## Mean nearest-neighbour distance and density of crystals that contain germanium

We used GPAW with PBE to calculate the mean nearest-neighbour distance and density of 14 crystals that contain germanium. The table shows the values. The mean atomic mass needs no calculation. It follows from the formula.

```json
[
  {"crystal": "Si2GeN4 (P2_1/m)", "mean nearest-neighbour distance (Å)": 1.7629, "density (g/cm³)": 3.85, "mean atomic mass (u)": 26.4},
  {"crystal": "Si2GeSnO8 (C2)", "mean nearest-neighbour distance (Å)": 1.6834, "density (g/cm³)": 3.21, "mean atomic mass (u)": 31.3},
  {"crystal": "Si6Ge2SnC3 (Cm)", "mean nearest-neighbour distance (Å)": 2.0692, "density (g/cm³)": 3.84, "mean atomic mass (u)": 39.0},
  {"crystal": "Si3Ge (Pm)", "mean nearest-neighbour distance (Å)": 2.3838, "density (g/cm³)": 3.06, "mean atomic mass (u)": 39.2},
  {"crystal": "GeSnO4 (I-4)", "mean nearest-neighbour distance (Å)": 1.8127, "density (g/cm³)": 3.62, "mean atomic mass (u)": 42.6},
  {"crystal": "Si6GeSn (R3m)", "mean nearest-neighbour distance (Å)": 2.4242, "density (g/cm³)": 3.31, "mean atomic mass (u)": 45.0},
  {"crystal": "Zn2GePbO6 (R3)", "mean nearest-neighbour distance (Å)": 1.9823, "density (g/cm³)": 7.41, "mean atomic mass (u)": 50.7},
  {"crystal": "Si5Ge6Sn (P3m1)", "mean nearest-neighbour distance (Å)": 2.4434, "density (g/cm³)": 4.13, "mean atomic mass (u)": 57.9},
  {"crystal": "Ge4Sn3C3 (Cm)", "mean nearest-neighbour distance (Å)": 2.2069, "density (g/cm³)": 5.96, "mean atomic mass (u)": 68.3},
  {"crystal": "SiGe2Sn (Cm)", "mean nearest-neighbour distance (Å)": 2.4922, "density (g/cm³)": 4.70, "mean atomic mass (u)": 73.0},
  {"crystal": "CsGeBr2Cl (Cm)", "mean nearest-neighbour distance (Å)": 2.7809, "density (g/cm³)": 3.67, "mean atomic mass (u)": 80.2},
  {"crystal": "NiPd2IrGe2 (P-4m2)", "mean nearest-neighbour distance (Å)": 2.4526, "density (g/cm³)": 11.32, "mean atomic mass (u)": 101.5},
  {"crystal": "GeSn2Pb (Pm)", "mean nearest-neighbour distance (Å)": 2.7622, "density (g/cm³)": 6.18, "mean atomic mass (u)": 129.3},
  {"crystal": "Hf5Ge3 (P6_3/mcm)", "mean nearest-neighbour distance (Å)": 2.7513, "density (g/cm³)": 11.95, "mean atomic mass (u)": 138.8}
]
```

The density and the mean atomic mass tend to rise together. An exception is Si2GeN4. Its density is higher than that of Si6GeSn (3.85 g/cm³ against 3.31 g/cm³), but its mean atomic mass is lower: 26.4 u against 45.0 u.

Although Si6GeSn has the heavier atoms, its density is lower than that of Si2GeN4. This follows from its larger volume per atom, 22.533 Å³ against 11.399 Å³. At 11.95 g/cm³, the density of Hf5Ge3 is the highest in the set. The density of Si3Ge is the lowest, at 3.06 g/cm³. Averaged over the 7 crystals that contain silicon, the density is 3.73 g/cm³. The other crystals average 7.16 g/cm³.